### The mean nearest-neighbour distance and band gap of crystals that contain oxygen

We look at the mean nearest-neighbour distance and band gap of 18 crystals that contain oxygen. The numbers are calculated, not measured. The method is PW91, and the program is VASP 6.6.1.

| crystal | structure | mean nearest-neighbour distance (Å) | band gap (eV) |
|---|---|---|---|
| LaYO3 | P3m1 | 2.332 | 4.02 |
| Ba3ZrHf2O9 | P-3m1 | 2.276 | 3.37 |
| Ba3ZrSn2O9 | P-3m1 | 2.267 | 2.39 |
| In2CdO4 | spinel | 2.217 | 0.91 |
| GaInCdO4 | Imma | 2.086 | 1.05 |
| HfO2 | P2_1/c | 2.080 | 4.02 |
| LiGaO2 | R-3m | 2.060 | 3.76 |
| Mg2SnO4 | spinel | 2.024 | 1.92 |
| VCr2O4 | spinel | 1.986 | 0.00 |
| LiAlO2 | R-3m | 1.976 | 6.24 |
| Na2VZnO4 | P-6m2 | 1.957 | 0.00 |
| GeO2 | rutile | 1.912 | 1.05 |
| Al3InO6 | R3 | 1.910 | 3.54 |
| WO3 | P4/nmm | 1.845 | 0.58 |
| ZrSi3O8 | P2/m | 1.833 | 1.31 |
| YVO4 | I4_1/amd | 1.825 | 2.79 |
| WMoO6 | P4mm | 1.824 | 0.18 |
| TiSi2O6 | C222 | 1.650 | 4.03 |

For these crystals, the band gap and the mean nearest-neighbour distance appear unrelated. Measured band gaps are usually larger than those from PW91.